Comparing crystals that contain sulfur by densities of states near the Fermi level

Below you will find 12 crystals that contain sulfur. Their densities of states near the Fermi level were calculated with LDA, and FLEUR was the program used. For the geometry, the structures were taken as relaxed earlier with rev-vdW-DF2. Keep in mind that the mean atomic mass needs no calculation of this kind, since the formula already fixes it.

```
crystal    structure  mean atomic mass (u)  DOS within 0.2 eV of the Fermi level (states/eV per atom)
WSnS4           P3m1                  71.8                                                       0.23
NbWSe3S         P3m1                  91.0                                                       0.50
CdSnS2        P4/nmm                  73.8                                                       0.22
TiReSe2S2       P3m1                  76.0                                                       0.79
VSnSe2S2       P-3m1                  65.3                                                       0.34
NbCrSe2S2       P2/m                  61.2                                                       0.51
GeBi2S4         R-3m                  88.4                                                       0.46
Pt3Se4S2        C2/m                 107.2                                                       0.17
GeS           P6_3mc                  52.3                                                       0.08
SnS           P6_3mc                  75.4                                                       0.09
ZrMoS4          P2/m                  52.6                                                       0.61
WPbSeS3         P3m1                  94.4                                                       0.68
```

Within this table, knowing the density of states near the Fermi level of a crystal does not help to predict its mean atomic mass in any clear way. The highest density of states near the Fermi level belongs to TiReSe2S2, at 0.79 states/eV per atom. At the other end sits GeS, whose density of states near the Fermi level of 0.08 states/eV per atom is the lowest in the table.